The table lists distance to the site's neighbours and change in volume per atom for 12 lead-doped crystals, all computed with PBE in Quantum ESPRESSO.

| crystal | crystal structure | defect | mean distance to neighbours (Å) | change in volume (%) |
|---|---|---|---|---|
| Al2GaInO6 | R3 | Pb-doped, cell of 40 atoms | 2.33 | 1.5 |
| Tl3Br2Cl | P-6m2 | Pb-doped, −2.4% biaxial strain in the (0001) plane, cell of 24 atoms | 3.19 | -0.2 |
| Al2PN | R3m | Pb-doped, cell of 28 atoms | 2.32 | 2.9 |
| Al3In2Sb5 | R3m | Pb-doped, cell of 30 atoms | 2.97 | 1.4 |
| GaMo3 | Pm-3n | Pb-doped, cell of 32 atoms | 2.86 | 1.7 |
| InAgSe2 | I-42d | Pb-doped, cell of 32 atoms | 2.82 | 1.3 |
| Ga3In3Sb4P2 | C222 | Pb-doped, cell of 24 atoms | 2.92 | 1.6 |
| Ga2InN3 | P-3m1 | Pb-doped, cell of 24 atoms | 2.39 | 2.9 |
| Cu2O | Pn-3m | Pb-doped, cell of 24 atoms | 2.41 | 5.8 |
| Mo | bcc | Pb-doped, cell of 32 atoms | 2.84 | 1.4 |
| CrAgO2 | R-3m | Pb-doped, cell of 28 atoms | 2.34 | 2.1 |
| In7Au4Sn | P-43m | Pb-doped, cell of 24 atoms | 2.98 | 1.3 |

At 5.8 %, the change in volume per atom of Pb-doped Cu2O is the largest here. The change in volume per atom of Pb-doped Tl3Br2Cl, -0.2 %, is the smallest. A larger distance to the site's neighbours usually goes with a smaller change in volume per atom. Compare Pb-doped Ga3In3Sb4P2 and Pb-doped InAgSe2: the distance to the site's neighbours of Pb-doped Ga3In3Sb4P2 is larger (2.92 Å against 2.82 Å), while its change in volume per atom is larger (1.6 % against 1.3 %). Another exception is Pb-doped Cu2O against Pb-doped Al2GaInO6. The distance to the site's neighbours of Pb-doped Cu2O is larger, 2.41 Å against 2.33 Å, but its change in volume per atom of 5.8 % is larger than the 1.5 % of Pb-doped Al2GaInO6. The change in volume per atom averages 3.1 % over the 3 crystals that contain oxygen and 1.6 % over the rest. With almost equal distance to the site's neighbours (2.39 Å and 2.41 Å), Pb-doped Ga2InN3 and Pb-doped Cu2O still differ clearly in change in volume per atom (2.9 % and 5.8 %).